For 11 crystals of space group I4/mmm, the following table gives the density, mean nearest-neighbour distance and formation energy as calculated with PET-OMat-S in UPET 0.3.1. The mean atomic mass is given by the formula and is not a calculated result.

```
crystal,density (g/cm³),mean atomic mass (u),mean nearest-neighbour distance (Å),formation energy (eV/atom)
Mg2FeNi4RhC2,6.791,46.62,2.07,-0.166
Mg2CdSn2S5,4.275,55.87,2.65,-0.775
Fe4Ni,8.102,56.41,2.46,0.025
Fe4CoNi3,8.475,57.30,2.51,-0.030
Hf2VRu2N5,10.716,68.01,2.10,-0.733
Ni8Cu2Ag2SnSb3,9.531,81.02,2.59,-0.050
GdMn2Ge2,8.107,82.48,2.55,-0.497
NdPt2Si2,10.933,118.11,2.60,-1.031
WMo2,13.069,125.25,2.74,-0.009
Hf4Sb4C,7.295,134.78,2.66,0.099
GaRe3,17.457,157.09,2.76,0.277
```

Crystals with a higher density tend to have a higher mean atomic mass as well, though the relation is not strict. The tendency does not hold for Hf2VRu2N5 and Hf4Sb4C. With 10.716 g/cm³ against 7.295 g/cm³, Hf2VRu2N5 has the higher density, yet its mean atomic mass is lower: 68.01 u against 134.78 u. What makes Hf4Sb4C less dense than Hf2VRu2N5 is the space its atoms occupy, 30.68 Å³ per atom against 10.54 Å³. This more than compensates for their higher mean mass. The density is highest for GaRe3, at 17.457 g/cm³, and lowest for Mg2CdSn2S5, at 4.275 g/cm³.